The maximum gap near the Fermi level and maximum atomic spin moment of 9 point defects in crystals that contain titanium were determined by PBEsol calculations in VASP and are presented below. All calculations were performed on structures previously relaxed at the PBE level.

```json
[
  {"crystal": "Ti2Si3C5", "crystal structure": "P3m1", "defect": "Ta-doped, cell of 30 atoms", "max. gap near the Fermi level (eV)": 0.795, "max. spin moment of an atom (μB)": 0.15},
  {"crystal": "MgTiO3", "crystal structure": "R-3", "defect": "Sb-doped, cell of 40 atoms", "max. gap near the Fermi level (eV)": 1.871, "max. spin moment of an atom (μB)": 0.17},
  {"crystal": "BaSrTi2O6", "crystal structure": "P4mm", "defect": "P-doped, cell of 40 atoms", "max. gap near the Fermi level (eV)": 0.895, "max. spin moment of an atom (μB)": 0.30},
  {"crystal": "TiO2", "crystal structure": "P3_121", "defect": "Ti vacancy, cell of 26 atoms", "max. gap near the Fermi level (eV)": 2.038, "max. spin moment of an atom (μB)": 0.38},
  {"crystal": "TiSiO4", "crystal structure": "P2", "defect": "Ti vacancy (site 2 of 3), cell of 35 atoms", "max. gap near the Fermi level (eV)": 1.765, "max. spin moment of an atom (μB)": 0.40},
  {"crystal": "Sr5ZrTi4O15", "crystal structure": "R-3m", "defect": "Ti vacancy (site 2 of 2), cell of 24 atoms", "max. gap near the Fermi level (eV)": 2.250, "max. spin moment of an atom (μB)": 0.45},
  {"crystal": "Li2TiWO6", "crystal structure": "R3", "defect": "Li-on-Ti antisite, cell of 40 atoms", "max. gap near the Fermi level (eV)": 2.269, "max. spin moment of an atom (μB)": 0.59},
  {"crystal": "ZrHfTi2O8", "crystal structure": "I-4m2", "defect": "Ti vacancy (site 2 of 2), cell of 35 atoms", "max. gap near the Fermi level (eV)": 2.136, "max. spin moment of an atom (μB)": 0.61},
  {"crystal": "ZrHf2TiO8", "crystal structure": "Pm", "defect": "Hf vacancy (site 1 of 2), cell of 23 atoms", "max. gap near the Fermi level (eV)": 2.103, "max. spin moment of an atom (μB)": 0.65}
]
```

- With some exceptions, the crystals with a larger maximum atomic spin moment also show a larger maximum gap near the Fermi level.
- One departure from the trend concerns the Hf vacancy in ZrHf2TiO8 and the Ti vacancy in Sr5ZrTi4O15: the maximum atomic spin moment of the Hf vacancy in ZrHf2TiO8 is larger (0.65 μB versus 0.45 μB), yet its maximum gap near the Fermi level (2.103 eV) is smaller than that of the Ti vacancy in Sr5ZrTi4O15 (2.250 eV).
- Averaged over the 3 crystals that contain zirconium, the maximum atomic spin moment is 0.57 μB. The other crystals average 0.33 μB.